### Table of band gap and mean nearest-neighbour distance, crystals of space group R3

Listed: band gap and mean nearest-neighbour distance of 17 crystals of space group R3. All values were calculated with PBE in VASP.

| crystal | band gap (eV) | mean nearest-neighbour distance (Å) |
|---|---|---|
| CuAuSn2 | 0.000 | 2.686 |
| In6SbAs4P | 0.000 | 2.659 |
| Al3Pd4Pb | 0.000 | 2.582 |
| CoNi3Ge4 | 0.000 | 2.437 |
| AlGa2P3 | 1.470 | 2.381 |
| Co3NiSi4 | 0.000 | 2.325 |
| Zr3Sn3N8 | 1.011 | 2.070 |
| ScTi2BiO6 | 0.000 | 2.059 |
| Na2NbSbO6 | 2.724 | 2.053 |
| Y2AlInO6 | 3.394 | 2.041 |
| MgSeO | 1.383 | 1.998 |
| Sc2FeNiO6 | 0.000 | 1.979 |
| NaTi2BiO6 | 2.783 | 1.976 |
| ScAl2Ga2In3O12 | 2.491 | 1.971 |
| LuSc3Al2Ga2O12 | 4.340 | 1.960 |
| Ti2GaCuO6 | 0.973 | 1.918 |
| Mg2TiGeO6 | 3.167 | 1.918 |

Where the band gap is larger, the mean nearest-neighbour distance is mostly smaller. An exception is AlGa2P3: its band gap is larger than that of Sc2FeNiO6 (1.470 eV against 0.000 eV), yet its mean nearest-neighbour distance is larger (2.381 Å against 1.979 Å). A mean band gap of 2.126 eV is found for the 10 crystals that contain oxygen, against 0.354 eV for the rest.